The table lists the mean nearest-neighbour distance and band gap of 9 crystals that contain barium, calculated with WC in SIESTA.

| crystal | mean nearest-neighbour distance (Å) | band gap (eV) |
|---|---|---|
| BaSe2 (C2/c) | 2.76 | 0.366 |
| BaSi2 (CdI2 type) | 2.72 | 0.000 |
| BaPbCl6 (R-3m) | 2.69 | 0.000 |
| Ba4SeS7 (P1) | 2.51 | 1.022 |
| Ba2SnPbO6 (P4/mmm) | 2.27 | 0.000 |
| BaSrHf2O6 (Fm-3m) | 2.24 | 3.558 |
| Ba2BiSbO6 (R-3) | 2.20 | 1.629 |
| Ba2ZrTiO6 (P4/mmm) | 2.17 | 1.795 |
| BaLi2O2 (I4_1/amd) | 1.99 | 2.645 |

No crystal in the table exceeds the mean nearest-neighbour distance of BaSe2, which is 2.76 Å, and none falls below that of BaLi2O2, which is 1.99 Å. In most of the table, where the band gap is larger, the mean nearest-neighbour distance is smaller.

Compare BaSe2 (band gap 0.366 eV, mean nearest-neighbour distance 2.76 Å) with BaPbCl6 (band gap 0.000 eV, mean nearest-neighbour distance 2.69 Å). The band gap is larger for BaSe2, but the mean nearest-neighbour distance is larger, contrary to the tendency. In the same way, the mean nearest-neighbour distance of BaSrHf2O6 (2.24 Å) is larger than that of Ba2ZrTiO6 (2.17 Å), even though BaSrHf2O6 has the larger band gap of the two (3.558 eV and 1.795 eV respectively).